VASP calculations at the PBE level gave the maximum gap near the Fermi level and change in volume per atom of the 12 sulfur-doped crystals that contain phosphorus listed here.

```
crystal     crystal structure                     defect  max. gap near the Fermi level (eV)  change in volume (%)
GaAlP2                  P-4m2  S-doped, cell of 32 atoms                               1.496                  -0.2
Al3InAs3P                 R3m  S-doped, cell of 48 atoms                               0.580                   0.0
AlP               zinc blende  S-doped, cell of 54 atoms                               1.623                  -0.4
Al4GaAsP4                  Cm  S-doped, cell of 30 atoms                               1.468                  -0.5
Al2GaAs2P                P3m1  S-doped, cell of 24 atoms                               1.164                  -0.4
AlBP2                      Pm  S-doped, cell of 24 atoms                               0.300                   1.1
AlInAsP                  P3m1  S-doped, cell of 36 atoms                               0.598                  -0.3
BaCd2P2                 P-3m1  S-doped, cell of 30 atoms                               0.609                   0.9
B6P                      R-3m  S-doped, cell of 28 atoms                               1.176                   0.8
Al5GaP6                  C222  S-doped, cell of 24 atoms                               1.554                  -0.6
Al3Ga3AsP5               Pmm2  S-doped, cell of 24 atoms                               1.052                   0.6
Ga2AsP                   P3m1  S-doped, cell of 36 atoms                               0.431                   1.3
```

The maximum gap near the Fermi level ranges from 0.300 eV for S-doped AlBP2 to 1.623 eV for S-doped AlP. The change in volume per atom tends to be smaller where the maximum gap near the Fermi level is larger. S-doped B6P runs against this: its maximum gap near the Fermi level is larger than that of S-doped AlInAsP (1.176 eV against 0.598 eV), but its change in volume per atom is larger (0.8 % against -0.3 %). S-doped Al2GaAs2P and S-doped B6P have nearly the same maximum gap near the Fermi level (1.164 eV and 1.176 eV) but clearly different change in volume per atom: -0.4 % against 0.8 %.